The table below gives maximum atomic spin moments for 8 crystals that contain oxygen, calculated with r2SCAN using VASP 6.6.1. The structures used here are not relaxed with the same method. They were relaxed earlier with PBE+U. The mean atomic mass is included for reference. It follows from the formula and involves no calculation of the crystal.

| crystal | mean atomic mass (u) | max. spin moment of an atom (μB) |
|---|---|---|
| Ti3MnO4F6 (Fm-3m) | 26.89 | 4.64 |
| Mn4SiO7 (P6_3) | 29.99 | 4.50 |
| AlGaCo2O5 (P6_3/mmc) | 32.73 | 2.62 |
| VFeNiO4 (Cc) | 32.78 | 4.01 |
| Fe2As2O7 (C2/m) | 33.96 | 3.66 |
| RbNb2NiO7 (Pmc2_1) | 40.18 | 1.81 |
| RbVAgO3 (Cmcm) | 48.71 | 1.04 |
| Na2Fe2Bi2O7 (P-3m1) | 52.89 | 3.96 |

The maximum atomic spin moment ranges from 1.04 μB for RbVAgO3 to 4.64 μB for Ti3MnO4F6. The maximum atomic spin moment and the mean atomic mass mostly move in opposite directions: a larger maximum atomic spin moment usually comes with a lower mean atomic mass. Na2Fe2Bi2O7 and AlGaCo2O5 are an example where the tendency fails: the maximum atomic spin moment of Na2Fe2Bi2O7 is larger (3.96 μB against 2.62 μB), and still its mean atomic mass, 52.89 u, is higher than the 32.73 u found for AlGaCo2O5. Compare VFeNiO4 and Na2Fe2Bi2O7. Their maximum atomic spin moments, 4.01 μB and 3.96 μB, are close, while their mean atomic masses are not: 32.78 u for VFeNiO4, 52.89 u for Na2Fe2Bi2O7.